The table below lists the band gaps of 7 crystals of space group Imm2, calculated with PBEsol in Quantum ESPRESSO. Prior to the calculations, each structure was relaxed with PBE. No calculation is behind the mean atomic mass. It is fixed by the formula. Calculated with PBEsol, band gaps are usually smaller than those measured.

| crystal | band gap (eV) | mean atomic mass (u) |
|---|---|---|
| Al3SbAs2 | 1.0 | 59 |
| Zn2BeTeS2 | 1.2 | 55 |
| Al2In3Sb3As2 | 0.0 | 91 |
| CaZn2TeS2 | 0.5 | 60 |
| ScAl2InO6 | 2.2 | 31 |
| CaZrSi2Pb2 | 0.0 | 100 |
| Al3As2P | 1.3 | 44 |

By and large, band gap decreases as mean atomic mass increases across these crystals.